Films with (100) faces and their band gap and ionisation energy

This table covers 10 films with (100) faces. Their band gap and ionisation energy were calculated with PBEsol using Quantum ESPRESSO 7.5.

| crystal | crystal structure | film | band gap (eV) | ionisation energy (eV) |
|---|---|---|---|---|
| YSc2InN4(100) | I4/mmm | 9.3 Å | 0.93 | 3.747 |
| Hf2N2O(100) | C2/m | 11.1 Å | 1.81 | 4.767 |
| Ga2InSb3(100) | Imm2 | 4.4 Å | 0.95 | 4.818 |
| AlGaInAs3(100) | – | 8 Å, As at the surface | 0.92 | 5.009 |
| Al2In3As5(100) | Imm2 | 8.4 Å | 1.12 | 5.130 |
| Zn5TeSeS3(100) | Imm2 | 7.9 Å | 1.50 | 5.168 |
| AlBN2(100) | Pmn2_1 | 9.9 Å | 2.90 | 5.176 |
| Zn5TeSe4(100) | I-4m2 | 8.1 Å | 1.60 | 5.351 |
| ZrSiO4(100) | I-4m2 | 9.3 Å | 2.79 | 5.426 |
| NaN3(100) | C2/m | 8.9 Å | 4.08 | 5.568 |

The ionisation energy and the band gap mostly rise together in this table. Against the trend, Al2In3As5(100) combines a higher ionisation energy than Hf2N2O(100) (5.130 eV versus 4.767 eV) with a smaller band gap (1.12 eV versus 1.81 eV). Of the crystals listed, NaN3(100) has the highest ionisation energy, 5.568 eV, and YSc2InN4(100) the lowest, 3.747 eV. The 4 crystals that contain indium have a mean ionisation energy of 4.676 eV. The others average 5.243 eV. Similar ionisation energy does not imply similar band gap: Zn5TeSeS3(100) (5.168 eV, 1.50 eV) and AlBN2(100) (5.176 eV, 2.90 eV) show this.